On the minimum direct gap, density and volume per atom of crystals that contain mercury

Calculations with SIESTA 5.4.2 at the PBEsol+D3 level furnish the minimum direct gap, density and volume per atom of the 9 crystals that contain mercury collected in the following table. The mean atomic mass depends only on the formula and is therefore not a calculated quantity.

```json
[
  {"crystal": "HgCdTe2", "structure": "Pmn2_1", "minimum direct gap (eV)": 0.206, "density (g/cm³)": 7.0, "mean atomic mass (u)": 142.05, "volume per atom (Å³)": 33.623},
  {"crystal": "Cd2HgSe2S", "structure": "I-4m2", "minimum direct gap (eV)": 0.247, "density (g/cm³)": 6.4, "mean atomic mass (u)": 102.57, "volume per atom (Å³)": 26.569},
  {"crystal": "MgHgTeSe", "structure": "Pmm2", "minimum direct gap (eV)": 0.683, "density (g/cm³)": 5.9, "mean atomic mass (u)": 107.87, "volume per atom (Å³)": 30.288},
  {"crystal": "Ca2MgHgI2N2", "structure": "Cmm2", "minimum direct gap (eV)": 0.762, "density (g/cm³)": 4.9, "mean atomic mass (u)": 73.36, "volume per atom (Å³)": 25.087},
  {"crystal": "Cd5HgSeS5", "structure": "P31m", "minimum direct gap (eV)": 0.953, "density (g/cm³)": 5.6, "mean atomic mass (u)": 83.49, "volume per atom (Å³)": 24.849},
  {"crystal": "In2HgS4", "structure": "I-4", "minimum direct gap (eV)": 1.103, "density (g/cm³)": 5.5, "mean atomic mass (u)": 79.78, "volume per atom (Å³)": 24.215},
  {"crystal": "Mg2HgSe2S", "structure": "I-4m2", "minimum direct gap (eV)": 1.274, "density (g/cm³)": 4.8, "mean atomic mass (u)": 73.20, "volume per atom (Å³)": 25.290},
  {"crystal": "HgAl2Se4", "structure": "I-4", "minimum direct gap (eV)": 1.648, "density (g/cm³)": 5.4, "mean atomic mass (u)": 81.49, "volume per atom (Å³)": 24.941},
  {"crystal": "Na2HgO2", "structure": "I4/mmm", "minimum direct gap (eV)": 1.728, "density (g/cm³)": 6.3, "mean atomic mass (u)": 55.71, "volume per atom (Å³)": 14.666}
]
```

At 33.623 Å³, the volume per atom of HgCdTe2 is the largest in the table, whereas that of Na2HgO2, at 14.666 Å³, is the smallest. In most cases, the crystal with the larger volume per atom of a given pair is the one with the smaller minimum direct gap. The tendency does not hold for Mg2HgSe2S and Cd5HgSeS5. Although the volume per atom of Mg2HgSe2S is larger (25.290 Å³ as against 24.849 Å³), its minimum direct gap of 1.274 eV is larger than the 0.953 eV of Cd5HgSeS5. Consider Ca2MgHgI2N2 and HgAl2Se4. Their volumes per atom are nearly equal, 25.087 Å³ against 24.941 Å³, whereas their minimum direct gaps, 0.762 eV against 1.648 eV, are not.